**Computed mean nearest-neighbour distance and surface energy: films with (100) faces that contain palladium**

For this exercise we took 12 films with (100) faces that contain palladium and calculated their mean nearest-neighbour distance and surface energy with PET-OMat-S, using UPET 0.3.1. The results are in the table.

```
crystal,crystal structure,film,mean nearest-neighbour distance (Å),surface energy (J/m²)
Co3NiPd2O6(100),C2/m,14.2 Å,1.9173,0.90
NiPdSi2(100),Pmn2_1,10.2 Å,2.3185,1.35
NiPdRuSi6(100),I4mm,7.8 Å,2.3749,1.05
CoPdGe(100),P4/nmm,8.9 Å,2.4044,1.47
PdSi(100),Pnma,8.3 Å,2.4247,1.37
FeCoPd(100),I4mm,7.0 Å,2.4283,1.89
NiPd2IrGe2(100),P4/nmm,5.6 Å,2.4460,1.31
NiPd(100),Pmmn,5.4 Å,2.4725,1.82
Ni3Pd(100),Pmmn,6.2 Å,2.5124,1.71
PdRuGe2(100),P2_1,9.8 Å,2.5333,0.88
NiPdSn2(100),Pmn2_1,5.8 Å,2.5757,0.97
InPd2Sb(100),Pmma,5.3 Å,2.7129,0.45
```

Of all the crystals, FeCoPd(100) had the highest surface energy (1.89 J/m²), while InPd2Sb(100) had the lowest (0.45 J/m²). In this set of crystals, the mean nearest-neighbour distance told us little about the surface energy. We saw no clear pattern between them. A close look at Ni3Pd(100) and PdRuGe2(100) was useful. Their mean nearest-neighbour distance was almost equal, 2.5124 Å and 2.5333 Å, yet the surface energy was 1.71 J/m² for Ni3Pd(100) and 0.88 J/m² for PdRuGe2(100).